The table below lists the surface energy, density of states near the Fermi level and work function of 9 films that contain gold, calculated with PBEsol in Quantum ESPRESSO.

```
crystal        crystal structure    film  surface energy (J/m²)  DOS within 0.2 eV of the Fermi level (states/eV per atom)  work function (eV)
Hf4ZnAu(100)                C2/m   5.7 Å                    2.8                                                       2.09                4.04
In4Au(100)                  C2/m   9.1 Å                    0.5                                                       0.32                4.11
GaAu(100)                   Pnma   6.1 Å                    1.0                                                       0.36                4.45
AgAu3(010)                  C2/m   7.2 Å                    1.2                                                       0.30                4.86
ScAuGe(10-10)             P6_3mc  14.9 Å                    1.7                                                       0.41                4.87
CuAu(110)                 P4/mmm  12.0 Å                    1.5                                                       0.32                4.95
AgAu4(001)                  C2/m  18.4 Å                    1.2                                                       0.30                5.07
AuPt(11-20)              WC type   4.2 Å                    1.8                                                       1.23                5.27
NiAu(001)                   C2/m  12.9 Å                    1.6                                                       1.26                5.27
```

There is a tendency for the surface energy to increase along with the density of states near the Fermi level: crystals with a higher density of states near the Fermi level mostly have a higher surface energy. One departure from the trend involves In4Au(100) and AgAu3(010): In4Au(100) has the higher density of states near the Fermi level of the two (0.32 states/eV per atom versus 0.30 states/eV per atom) but the lower surface energy (0.5 J/m² versus 1.2 J/m²). Of all entries, Hf4ZnAu(100) shows the highest surface energy, 2.8 J/m², and In4Au(100) the lowest, 0.5 J/m².